Crystals that contain zinc: calculated effective electron mass, transverse speed of sound, bulk modulus and shear modulus

Listed below are 9 crystals that contain zinc together with their effective electron mass, transverse speed of sound, bulk modulus and shear modulus, as calculated with PBEsol in GPAW.

```
crystal             electron mass (mₑ)  transverse speed of sound (km/s)  bulk modulus (GPa)  shear modulus (GPa)
MgZnHgTe3 (P3m1)                  0.05                              1.60                42.0                 15.0
ZnCdTe2 (P-4m2)                   0.07                              1.78                46.2                 18.5
Zn2CdHgS4 (P3m1)                  0.11                              2.06                67.2                 22.8
Zn2TeSe (P3m1)                    0.09                              2.13                56.5                 25.4
ZnIn4CdO8 (F-43m)                 0.17                              2.73               146.4                 51.0
Ba2ZnWO6 (Fm-3m)                  1.45                              2.85               142.6                 63.2
ZnSiO3 (R-3c)                     0.31                              3.09               126.6                 42.2
Li4Zn4As3P (P-43m)                0.07                              3.19                63.3                 46.2
ZnBeGaCuS4 (I-4)                  0.22                              3.23                88.6                 41.5
```

In this set, no crystal exceeds Ba2ZnWO6 in effective electron mass (1.45 mₑ), and none falls below MgZnHgTe3 (0.05 mₑ). As a rule, crystals with a larger effective electron mass also tend to have a higher bulk modulus, though the tendency is not strict. One exception is ZnSiO3: its effective electron mass of 0.31 mₑ is larger than that of ZnIn4CdO8 (0.17 mₑ), but its bulk modulus, 126.6 GPa, is lower than the 146.4 GPa of ZnIn4CdO8. A useful split is between the 3 crystals that contain oxygen and the others. The mean effective electron mass is 0.64 mₑ for the former and 0.10 mₑ for the latter.